Calculated volume per atom and density of crystals of space group R-3m that contain silicon

Using SevenNet at the SevenNet-0 level, we obtained the volume per atom and density of 13 crystals of space group R-3m that contain silicon, as listed below. Only the mean atomic mass is derived from the formula, not from the calculations.

| crystal | volume per atom (Å³) | density (g/cm³) | mean atomic mass (u) |
|---|---|---|---|
| SiSn | 27.6 | 4.410 | 73.40 |
| LaPt2Si | 20.8 | 11.145 | 139.29 |
| InFe2Co4Si | 12.2 | 8.373 | 61.29 |
| Ca2Hg3Si | 24.3 | 8.084 | 118.34 |
| Hf2SiC | 15.8 | 10.449 | 99.27 |
| VNi4Si10 | 13.7 | 4.566 | 37.77 |
| Mg3ZnSi2O8 | 9.8 | 3.912 | 23.03 |
| Ni4RuSi10 | 13.7 | 4.978 | 41.11 |
| LaPd2Si | 20.5 | 7.689 | 94.96 |
| NiRuSi4 | 14.3 | 5.264 | 45.35 |
| CoNiSi4 | 13.1 | 4.856 | 38.33 |
| Si3Sn | 23.4 | 3.595 | 50.74 |
| ZnSiN2 | 8.8 | 5.741 | 30.37 |

Across the table, mean atomic mass and volume per atom broadly rise together. One departure from this trend involves LaPt2Si and SiSn: although the mean atomic mass of LaPt2Si is higher (139.29 u versus 73.40 u), its volume per atom, 20.8 Å³, is smaller than that of SiSn, 27.6 Å³. Among the crystals listed, the largest volume per atom is found for SiSn, at 27.6 Å³, while ZnSiN2 has the smallest, at 8.8 Å³.